The table lists the band gaps of 8 crystals that contain oxygen, calculated with PBE in FLEUR. The crystal structures had been relaxed beforehand with PBEsol. The mean atomic mass column follows directly from each formula and was not calculated.

```
crystal             mean atomic mass (u)  band gap (eV)
SiGeO4 (I-4m2)                        27          3.344
ZrSi3O8 (Cmmm)                        25          3.010
ScAlCu2O4 (P-3m1)                     33          1.907
TiSi3O8 (Cmmm)                        22          1.788
CeO (rock salt)                       78          0.000
LaAgTeO (P3m1)                        98          0.000
Ba2TaRuO6 (P4/mmm)                    65          0.000
Sr6SnPbO2 (Fm-3m)                     88          0.000
```

Where the mean atomic mass is higher, the band gap is mostly smaller. Compare SiGeO4 with TiSi3O8: the mean atomic mass is 27 u against 22 u, so higher for SiGeO4, while the band gap of SiGeO4 is larger, 3.344 eV against 1.788 eV.